Exercise: formation energy and volume per atom for a set of crystals of space group Cm

The formation energy and volume per atom of 11 crystals of space group Cm appear in the table that follows. They come from calculations with PBEsol, carried out in VASP 6.6.1. We should add that the mean atomic mass comes from the formula of each crystal rather than from the calculations. We cannot tell from such calculations whether every crystal here can be made, and some are known only on paper.

| crystal | mean atomic mass (u) | formation energy (eV/atom) | volume per atom (Å³) |
|---|---|---|---|
| VCrCN | 32.24 | -0.53 | 8.474 |
| AlGa4BN6 | 33.39 | -0.74 | 10.238 |
| Na2IBrO6 | 34.88 | -0.82 | 21.006 |
| MgZn2CuO4 | 35.33 | -1.50 | 11.740 |
| ScAl2Ga2InN6 | 36.44 | -0.94 | 12.168 |
| Ta3V3B8 | 55.87 | -0.83 | 9.342 |
| Zr5HfCN5 | 59.72 | -1.83 | 11.887 |
| Zr3Hf3SN6O2 | 63.82 | -2.06 | 12.456 |
| Mg5HgTe3Se2S | 74.58 | -0.88 | 29.150 |
| Ta3Nb2VAsP5 | 84.12 | -0.95 | 15.352 |
| Mg3PbTe2Se2 | 86.66 | -0.80 | 30.803 |

At one end of the range of volumes per atom stands Mg3PbTe2Se2, with 30.803 Å³. At the other end is VCrCN, with 8.474 Å³. The mean atomic mass and the volume per atom broadly rise together: the crystals with a higher mean atomic mass are, for the most part, those with a larger volume per atom. This does not hold for every pair. Although the mean atomic mass of Zr5HfCN5 (59.72 u) is higher than that of Na2IBrO6 (34.88 u), the volume per atom of Zr5HfCN5 is smaller: 11.887 Å³ against 21.006 Å³. A further case runs against the trend. For Ta3V3B8 the mean atomic mass is 55.87 u and for MgZn2CuO4 it is 35.33 u, so Ta3V3B8 has the higher mean atomic mass. Even so, the volume per atom of Ta3V3B8, 9.342 Å³, is smaller than the 11.740 Å³ of MgZn2CuO4. Averaged over the 3 crystals that contain magnesium, the volume per atom comes to 23.898 Å³, compared with 12.615 Å³ for the rest.